Calculated maximum atomic spin moments are given for 7 crystals that contain nickel. The calculations used revPBE and were run in Quantum ESPRESSO 7.5. All calculations used geometries relaxed beforehand with PBE. Unlike the other columns, the mean atomic mass is obtained from the formula and not computed.

```
crystal      structure  max. spin moment of an atom (μB)  mean atomic mass (u)
MnNiF4            Cmmm                             4.103                    32
MnFe2Ni7Pt2       Pmmm                             3.490                    81
FeNiPdPt          Pmm2                             3.234                   104
MnNiH4            Cmmm                             2.600                    20
CrAlNi6         P4/mmm                             1.689                    54
AlNi6Ru         P4/mmm                             1.241                    60
NiAg           WC type                             0.431                    83
```

Of the crystals listed, MnNiF4 has the largest maximum atomic spin moment, at 4.103 μB, and NiAg the smallest, at 0.431 μB. Within this set, the maximum atomic spin moment does not follow the mean atomic mass in any evident way. The 3 crystals that contain manganese have a mean maximum atomic spin moment of 3.398 μB. For the others the mean is 1.649 μB.